Density, mean nearest-neighbour distance and formation energy for a set of crystals that contain nitrogen

We used UPET 0.3.1 with PET-OMAD-S to calculate the density, mean nearest-neighbour distance and formation energy of 10 crystals that contain nitrogen. The table shows the values. The column for mean atomic mass is derived from the formula alone.

\begin{tabular}{lrrrrr}
\hline
crystal & structure & density (g/cm³) & mean atomic mass (u) & mean nearest-neighbour distance (Å) & formation energy (eV/atom) \\
\hline
Ca2PN3 & Cmce & 3.4 & 25.53 & 1.901 & -1.2831 \\
HfMoN & Pmn2\_1 & 12.1 & 96.15 & 2.121 & -0.9926 \\
Al2Ga2AsN3 & Pm & 4.8 & 38.79 & 1.978 & -0.6162 \\
Al2B3SbN4 & Cm & 4.3 & 26.42 & 1.673 & -0.5631 \\
TaMoCN & P3m1 & 12.0 & 75.73 & 2.177 & -0.5458 \\
Na3LiH8N4 & C2 & 1.4 & 8.75 & 1.358 & -0.4391 \\
Ba2NaCa4LiN2 & Amm2 & 2.5 & 49.29 & 2.704 & -0.4267 \\
Al4In6As2P7N & Pm & 4.3 & 58.88 & 2.373 & -0.2530 \\
WN & rock salt & 16.4 & 98.92 & 2.157 & 0.1080 \\
InPN2 & P3m1 & 5.1 & 43.45 & 1.810 & 0.2133 \\
\hline
\end{tabular}

The mean nearest-neighbour distance and the mean atomic mass tend to rise together. The tendency does not hold for Ba2NaCa4LiN2 and HfMoN. Although the mean nearest-neighbour distance of Ba2NaCa4LiN2 is larger (2.704 Å against 2.121 Å), its mean atomic mass is lower (49.29 u against 96.15 u).